Below are 10 crystals that contain magnesium. For each, the band gap, mean nearest-neighbour distance and formation energy are given. The values come from r2SCAN calculations in VASP.

| crystal | structure | band gap (eV) | mean nearest-neighbour distance (Å) | formation energy (eV/atom) |
|---|---|---|---|---|
| Mg6AgSb | Amm2 | 0.00 | 2.93 | −0.086 |
| MgIn3 | Cu3Au type | 0.00 | 3.25 | −0.063 |
| K2MgI4 | I4/mmm | 3.05 | 3.06 | −1.571 |
| MgHgTe2 | Imma | 0.00 | 2.89 | −0.468 |
| Mg2AlCuSe4 | I-42m | 1.96 | 2.45 | −1.101 |
| MgCd3O4 | Cmc2_1 | 0.86 | 2.08 | −1.612 |
| Mg3ZnSe2S2 | Cmm2 | 3.01 | 2.43 | −1.381 |
| MgCd | Amm2 | 0.00 | 3.04 | −0.080 |
| Mg3Zn | P6_3/mmc | 0.00 | 2.95 | −0.038 |
| MgAl2 | Cmmm | 0.00 | 2.89 | 0.014 |

The formation energy ranges from −1.612 eV/atom for MgCd3O4 to 0.014 eV/atom for MgAl2. There is a negative tendency. Where the formation energy is higher, the band gap is mostly smaller. Compare Mg3ZnSe2S2 and MgCd3O4. The formation energy of Mg3ZnSe2S2 is higher: −1.381 eV/atom against −1.612 eV/atom. But its band gap is larger: 3.01 eV against 0.86 eV.